We calculated the work function and density of states near the Fermi level of 9 films that contain cobalt with LDA, using CP2K, and the results are listed below. The geometries come from an earlier relaxation with r2SCAN.

| crystal | crystal structure | film | work function (eV) | DOS within 0.2 eV of the Fermi level (states/eV per atom) |
|---|---|---|---|---|
| Co2NiSi6(100) | I4/mmm | 3.8 Å | 4.893 | 0.483 |
| Al4GaCo5(110) | P4/mmm | 8.0 Å | 5.046 | 0.758 |
| CoNi2Si6(100) | Immm | 7.6 Å | 5.091 | 0.284 |
| CoNiSiGe(110) | Pmm2 | 8.9 Å | 4.904 | 0.640 |
| Sc3CoC4(100) | Immm | 3.4 Å | 2.940 | 0.934 |
| CoNiSi4(100) | Pmmn | 7.5 Å | 5.182 | 0.449 |
| CoNiGe2(010) | Pmc2_1 | 5.9 Å | 4.422 | 0.456 |
| CoSi2(111) | fluorite | 15.3 Å | 5.255 | 0.473 |
| LaCo2Ge2(100) | I4/mmm | 6.0 Å | 3.915 | 0.923 |

If you compare pairs of crystals, the one with the larger work function mostly has the lower density of states near the Fermi level. The tendency does not hold for Al4GaCo5(110) and CoNiGe2(010). The work function of Al4GaCo5(110) is 5.046 eV and that of CoNiGe2(010) is 4.422 eV, but the density of states near the Fermi level of Al4GaCo5(110) (0.758 states/eV per atom) is higher than that of CoNiGe2(010) (0.456 states/eV per atom). We see the same kind of exception with CoSi2(111) and CoNi2Si6(100). With 5.255 eV, CoSi2(111) has a larger work function than CoNi2Si6(100) at 5.091 eV, but CoSi2(111) has a density of states near the Fermi level of 0.473 states/eV per atom, which is higher than the 0.284 states/eV per atom found for CoNi2Si6(100). The work function of Al4GaCo5(110) (5.046 eV) is very close to that of CoNi2Si6(100) (5.091 eV). Their density of states near the Fermi level, 0.758 states/eV per atom and 0.284 states/eV per atom, is clearly different. The highest density of states near the Fermi level in the table belongs to Sc3CoC4(100) (0.934 states/eV per atom). The lowest density of states near the Fermi level belongs to CoNi2Si6(100) (0.284 states/eV per atom).